# Calculated net spin moments per atom of crystals that contain selenium

For 8 crystals that contain selenium, the net spin moments per atom listed here come from calculations with LDA, carried out in GPAW. Before these calculations, the crystal structures had been relaxed with a different method, PBE+D3(BJ). The mean atomic mass does not come from the calculations at all but simply from the composition in the formula.

| crystal | structure | mean atomic mass (u) | net moment per atom (μB) |
|---|---|---|---|
| VSe2 | P6_3/mmc | 69.6 | 0.205 |
| V2SeS3 | P-6m2 | 46.2 | 0.161 |
| VPtTe2Se2 | Pm | 109.9 | 0.144 |
| VBiSe4 | P-6m2 | 96.0 | 0.123 |
| VWSe2N2 | P4/mmm | 70.1 | 0.024 |
| TaReSe2S2 | P-6m2 | 98.2 | 0.000 |
| VBiTe2Se2 | P2/m | 112.2 | 0.000 |
| TiPt3Se7S | P3m1 | 101.5 | 0.000 |

In most cases, the crystals with the larger net spin moment per atom turn out to be the ones with the lower mean atomic mass. VPtTe2Se2 and VWSe2N2 go against the tendency: VPtTe2Se2 has the larger net spin moment per atom of the two (0.144 μB against 0.024 μB), while its mean atomic mass is higher (109.9 u against 70.1 u).